## Formation energy, mean nearest-neighbour distance, lattice parameter c and band gap of crystals of space group I4mm that contain oxygen

The table lists the formation energy, mean nearest-neighbour distance, lattice parameter c and band gap of 10 crystals of space group I4mm that contain oxygen, calculated with LDA in CP2K 2026.2.

```
crystal    formation energy (eV/atom)  mean nearest-neighbour distance (Å)  c (Å)  band gap (eV)
ZrTiGe2O6                     -2.4757                                 1.94   8.78          1.410
LaMgScO4                      -3.1972                                 1.96  11.70          2.628
ZrTiSn2O6                     -2.5956                                 1.99   8.40          1.390
Mg3PbO4                       -2.0185                                 2.02   8.26          2.372
ZrTiPb2O6                     -2.6556                                 2.03   8.21          2.064
TiSnPb2O6                     -2.0577                                 2.04   8.05          2.325
MgSnO2                        -1.9376                                 2.05   9.19          1.763
ZnSnO2                        -1.4482                                 2.07   8.76          1.263
MgSn2PbO4                     -1.5788                                 2.08   9.42          1.581
CdSnO2                        -1.2822                                 2.15   9.57          0.721
```

Crystals with a higher formation energy mostly have a larger mean nearest-neighbour distance as well. ZrTiGe2O6 runs against this tendency: its formation energy is higher than that of ZrTiPb2O6 (-2.4757 eV/atom against -2.6556 eV/atom), yet its mean nearest-neighbour distance is smaller (1.94 Å against 2.03 Å). Crystals that contain tin, 6 in this table, reach a mean formation energy of -1.8167 eV/atom, while the others average -2.5867 eV/atom.